Calculated maximum zone-centre phonon frequency without LO shift and density of states near the Fermi level for crystals that contain cobalt

We calculated maximum zone-centre phonon frequency without LO shift and density of states near the Fermi level for 10 crystals that contain cobalt. The method was LDA, and the program was SIESTA 5.4.2.

\begin{tabular}{lrrr}
\hline
crystal & structure & max. phonon at Γ, no LO shift (cm⁻¹) & DOS within 0.2 eV of the Fermi level (states/eV per atom) \\
\hline
HfCo2Si2 & I4/mmm & 549 & 0.50 \\
Al2CoCu & P4/mmm & 383 & 0.46 \\
Fe2CoPd & P4/mmm & 288 & 1.04 \\
Al4CoPt & P4/mmm & 426 & 0.48 \\
MnFe2Co & P4/mmm & 226 & 1.50 \\
TiTaAl5Co & P4/mmm & 387 & 0.58 \\
CoSi2 & fluorite & 351 & 0.33 \\
FeCoTe2 & P-4m2 & 309 & 0.83 \\
CoNiSi4 & P4/mmm & 446 & 0.18 \\
ZnCo & CsCl type & 285 & 1.45 \\
\hline
\end{tabular}

The maximum zone-centre phonon frequency without LO shift and the density of states near the Fermi level tend to move in opposite directions. The tendency does not hold for HfCo2Si2 and CoSi2. HfCo2Si2 has a higher maximum zone-centre phonon frequency without LO shift (549 cm⁻¹ vs. 351 cm⁻¹). Its density of states near the Fermi level is nonetheless higher (0.50 states/eV per atom vs. 0.33 states/eV per atom). Averaged over the 3 crystals that contain silicon, the density of states near the Fermi level is 0.34 states/eV per atom. The remaining crystals give 0.91 states/eV per atom. For the density of states near the Fermi level, CoNiSi4 marks the low end of the table and MnFe2Co the high end.